The data cover 8 point defects in crystals that contain chlorine. For each one the table gives the maximum gap near the Fermi level and maximum atomic spin moment. We calculated them with HSE06@PBE, using GPAW. Before these calculations, all structures had been relaxed with PBEsol.

| crystal | crystal structure | defect | max. gap near the Fermi level (eV) | max. spin moment of an atom (μB) |
|---|---|---|---|---|
| KCl | Immm | Cl vacancy, −1% biaxial strain in the (110) plane, cell of 31 atoms | 5.0 | 0.01 |
| NaClO3 | P2_1/m | Se-doped, cell of 30 atoms | 4.7 | 0.16 |
| LiCl | Immm | Cl vacancy, +1.6% biaxial strain in the (110) plane, cell of 31 atoms | 4.6 | 0.01 |
| Na6S2ClO8F | Fm-3m | Cl-on-S antisite, cell of 36 atoms | 3.9 | 0.14 |
| Na2CdCl4 | Pbam | Cl interstitial, cell of 29 atoms | 3.8 | 0.22 |
| CsCl | CsCl type | Cl interstitial, cell of 33 atoms | 3.6 | 0.23 |
| Rb2ICl | P4/mmm | S-doped, cell of 32 atoms | 2.9 | 0.39 |
| Cs2YAgCl6 | Fm-3m | Te-doped, cell of 30 atoms | 2.6 | 0.34 |

Sorting by maximum gap near the Fermi level roughly reverses the order by maximum atomic spin moment. Crystals with a larger maximum gap near the Fermi level mostly have a smaller maximum atomic spin moment. Compare Se-doped NaClO3 and the Cl vacancy in LiCl. Se-doped NaClO3 has the larger maximum gap near the Fermi level, 4.7 eV against 4.6 eV. But its maximum atomic spin moment is larger, 0.16 μB against 0.01 μB.